**Data set: crystals of space group P3m1 that contain phosphorus and their minimum direct gaps**

Below are 10 crystals of space group P3m1 that contain phosphorus. Their minimum direct gaps were computed at the G0W0@PBE level with VASP 6.6.1. All crystal structures had been optimized with r2SCAN before the calculations. One column is not a calculated result. The mean atomic mass follows from the formula of each crystal.

| crystal | minimum direct gap (eV) | mean atomic mass (u) |
|---|---|---|
| AlInP2 | 2.312 | 51 |
| AlGa2AsP2 | 2.157 | 51 |
| AlBP2 | 2.086 | 25 |
| B2PN | 1.958 | 17 |
| GaB2PN2 | 1.919 | 25 |
| AlIn2P3 | 1.768 | 58 |
| Ga2AsP | 1.459 | 61 |
| AlIn2AsP2 | 1.264 | 66 |
| GaIn5P6 | 1.101 | 69 |
| Al2SbP | 1.064 | 52 |

The minimum direct gap and the mean atomic mass are roughly opposed here. A larger minimum direct gap generally comes with a lower mean atomic mass. AlInP2 and B2PN run against this tendency. Although AlInP2 has the larger minimum direct gap (2.312 eV, compared with 1.958 eV for B2PN), its mean atomic mass of 51 u is higher than the 17 u of B2PN. Look at the column for the minimum direct gap. Its largest entry, 2.312 eV, is that of AlInP2. Its smallest entry, 1.064 eV, is that of Al2SbP.